# Calculated distance to the site's neighbours and gap between filled and empty levels of point defects in crystals that contain oxygen

The table below lists the distance to the site's neighbours and gap between filled and empty levels of 8 point defects in crystals that contain oxygen, as calculated with PBEsol in the unnamed plane-wave code.

| crystal | crystal structure | defect | mean distance to neighbours (Å) | gap between filled and empty levels (eV) |
|---|---|---|---|---|
| RbReO4 | I4_1/a | Mo-doped, cell of 48 atoms | 1.774 | 0.060 |
| Zn2SiO4 | I-42d | B-doped, cell of 42 atoms | 1.515 | 0.000 |
| La2O3 | P-3m1 | V-doped, cell of 45 atoms | 2.527 | 0.648 |
| Cu2O | Pn-3m | Rh-doped, cell of 24 atoms | 2.013 | 0.059 |
| SrTiO3 | cubic perovskite | Gd-doped, cell of 40 atoms | 2.096 | 0.000 |
| SrCaO4 | C2 | Ba-doped, cell of 54 atoms | 2.681 | 3.043 |
| SiO2 | C2/c | Ge-doped, cell of 24 atoms | 1.736 | 4.971 |
| SrSnO3 | Pnma | In-doped, cell of 40 atoms | 2.139 | 0.000 |

Comparing the gap between filled and empty levels with the distance to the site's neighbours across the table reveals no evident trend.